### Lattice parameter a, density and formation energy of crystals of space group C222 that contain sulfur

What we had here were 8 crystals of space group C222 that contain sulfur, and for each of them we calculated the lattice parameter a, density and formation energy with PET-MAD-S 1.6, using UPET.

```
crystal       a (Å)  density (g/cm³)  formation energy (eV/atom)
Sc2GeSnSb2S8   7.66            4.097                      -0.861
RbKMg4As2S2    6.46            2.423                      -1.001
Ge2BiSb3S8     7.79            4.889                      -0.176
Ti8SeC2S       6.43            4.540                      -0.587
Zr2HfNbS8      7.10            4.348                      -1.535
Zr2HfTiS8      7.05            4.022                      -1.619
Zr2HfGeS8      7.12            4.087                      -1.264
Zn3Te2S        5.86            5.290                      -0.690
```

Here lattice parameter a did not follow density in either direction in any clear way. Ge2BiSb3S8 stood out with the largest lattice parameter a of the set, 7.79 Å, and Zn3Te2S with the smallest lattice parameter a, 5.86 Å. When we split the table, the 3 crystals that contain germanium averaged a lattice parameter a of 7.52 Å and the rest one of 6.58 Å.